For 8 crystals of space group P-6m2, the basal-plane product of resistivity and mean free path, degree of spin polarisation near the Fermi level and c-axis Drude plasma energy were calculated with PBE using VASP. The results are tabulated below.

```
crystal  basal-plane product of resistivity and mean free path (×10⁻¹⁶ Ω m²)  degree of spin polarisation (%)  c-axis Drude plasma energy (eV)
NiCuIr2                                                                6.132                             15.1                              3.2
Mn2CoPd                                                               10.468                             16.1                              4.4
Co2NiRu                                                                5.080                             46.1                              4.4
AlCo3                                                                  7.949                             38.5                              4.5
Co3Ru                                                                  5.551                             34.1                              4.6
FeNi3                                                                  5.688                             69.6                              4.8
Co3Pd                                                                  6.964                             70.3                              5.3
Co2CuAg                                                                6.229                             68.4                              5.6
```

The degree of spin polarisation near the Fermi level ranged from 15.1 % for NiCuIr2 up to 70.3 % for Co3Pd. A higher degree of spin polarisation near the Fermi level tended to go with a higher c-axis Drude plasma energy in this table. Against this tendency, the c-axis Drude plasma energy of Co2NiRu (4.4 eV) was lower than that of Co3Ru (4.6 eV), even though Co2NiRu had the higher degree of spin polarisation near the Fermi level (46.1 % against 34.1 %).